Calculated volume per atom, density and formation energy of crystals that contain titanium

This table holds the volume per atom, density and formation energy for 11 crystals that contain titanium. None of it is measured: the numbers were computed with PBE, using Quantum ESPRESSO 7.5. We list the mean atomic mass for reference only, since it comes from the formula and not from the calculations. Expect PBE to give volumes slightly above the measured ones, and densities slightly below. Calculations of this kind do not tell us whether all of these crystals can be made, and some of them exist only on paper.

```
crystal            volume per atom (Å³)  mean atomic mass (u)  density (g/cm³)  formation energy (eV/atom)
TiWN (P3m1)                       12.26                  81.9            11.10                      −0.768
Ti2Mo2CN3 (P3m1)                  10.09                  42.7             7.03                      −0.740
TiAlCo2 (P4/mmm)                  12.51                  48.2             6.39                      −0.532
TiMn2BiO6 (R3)                    12.03                  46.3             6.39                      −1.853
TiPdSi2 (Pmn2_1)                  14.61                  52.6             5.98                      −0.512
TiNbN2 (P3m1)                     12.69                  42.2             5.52                      −1.053
BaSr2Ti3O9 (Cmmm)                 12.50                  40.0             5.32                      −3.126
MgTiCu2O4 (C2/m)                  11.67                  32.9             4.68                      −1.979
Ti2InS3 (P-3m1)                   19.46                  51.1             4.36                      −1.106
NaTi2O4 (spinel)                  11.81                  26.1             3.67                      −2.744
TiSiCO6 (P2)                      13.60                  20.4             2.50                      −2.189
```

Where the density is higher, the mean atomic mass is usually higher too. Take Ti2Mo2CN3 (density 7.03 g/cm³, mean atomic mass 42.7 u) and TiPdSi2 (density 5.98 g/cm³, mean atomic mass 52.6 u). The first has the higher density, but its mean atomic mass is lower, which goes against the trend.

The volume per atom of TiPdSi2 is 14.61 Å³, against 10.09 Å³ for Ti2Mo2CN3. That is why TiPdSi2 is the less dense of the two even though its atoms are heavier, as density is mean atomic mass divided by volume per atom. TiNbN2 and Ti2InS3 likewise do not follow the tendency. Although TiNbN2 has the higher density of the two (5.52 g/cm³ versus 4.36 g/cm³), TiNbN2 has a lower mean atomic mass, with 42.2 u versus 51.1 u for Ti2InS3. The lower density of Ti2InS3 compared with TiNbN2, despite its heavier atoms, comes from the room they take up: 19.46 Å³ per atom against 12.69 Å³. Density is the mean atomic mass divided by the volume per atom, so nothing else is needed to explain it.